We report the minimum optical phonon frequency and lattice parameter a of 7 crystals of space group P6_3mc that contain nitrogen. The values were obtained from PBEsol calculations in VASP 6.6.1.

```json
[
  {"crystal": "AgCSN", "min. optical phonon at Γ (cm⁻¹)": 14.9, "a (Å)": 4.1657},
  {"crystal": "AuCSN", "min. optical phonon at Γ (cm⁻¹)": -66.2, "a (Å)": 4.0504},
  {"crystal": "CuSeCN", "min. optical phonon at Γ (cm⁻¹)": 24.0, "a (Å)": 3.9898},
  {"crystal": "CuCNO", "min. optical phonon at Γ (cm⁻¹)": -86.0, "a (Å)": 3.1751},
  {"crystal": "LiRuN", "min. optical phonon at Γ (cm⁻¹)": 53.2, "a (Å)": 3.1635},
  {"crystal": "Al2GaN3", "min. optical phonon at Γ (cm⁻¹)": 87.9, "a (Å)": 3.1351},
  {"crystal": "LiFeN", "min. optical phonon at Γ (cm⁻¹)": 62.0, "a (Å)": 2.9342}
]
```

Crystals with a larger lattice parameter a tend to have a lower minimum optical phonon frequency. AgCSN and CuCNO run against this tendency. AgCSN has the larger lattice parameter a of the two (4.1657 Å against 3.1751 Å), yet its minimum optical phonon frequency is higher (14.9 cm⁻¹ against -86.0 cm⁻¹).

In the table, imaginary phonon frequencies are listed as negative values. Their presence means that the structure is unstable in the given arrangement.